**Crystals that contain zirconium, computed Young's modulus and entropy at 298 K**

The table lists Young's modulus and entropy at 298 K for 11 crystals that contain zirconium. All values were calculated with PBEsol in VASP.

```
crystal      structure  Young's modulus (GPa)  entropy at 298 K (J/(K·mol of atoms))
ZrNi              Cmcm                   98.3                                   34.6
ZrTe           WC type                  157.5                                   34.1
ZrHf3Ni4Sn4      P-43m                  208.0                                   32.5
ZrPtSi            Pnma                  280.0                                   28.9
ScZrNi4Si4        Cmmm                  205.3                                   24.3
ZrFe2Si2        I4/mmm                  243.8                                   23.5
ZrHfCo4Si4        Cmmm                  293.5                                   23.2
ZrSi2             Cmcm                  246.4                                   22.9
ZrHf2C3         I4/mmm                  443.1                                   18.9
ZrTi3C4          Pm-3m                  435.7                                   13.6
YZrB4             Pmmm                  456.2                                   13.3
```

YZrB4 has the highest Young's modulus in the table, 456.2 GPa. The lowest Young's modulus belongs to ZrNi, with 98.3 GPa. Crystals with a higher Young's modulus mostly have a lower entropy at 298 K. ZrPtSi does not follow this. Its Young's modulus is higher than that of ZrFe2Si2, 280.0 GPa against 243.8 GPa. Yet its entropy at 298 K is higher: 28.9 J/(K·mol of atoms) against 23.5 J/(K·mol of atoms). Of the crystals in the table, 3 contain nickel. Mean Young's modulus of this group: 170.5 GPa. Mean Young's modulus of the others: 319.5 GPa.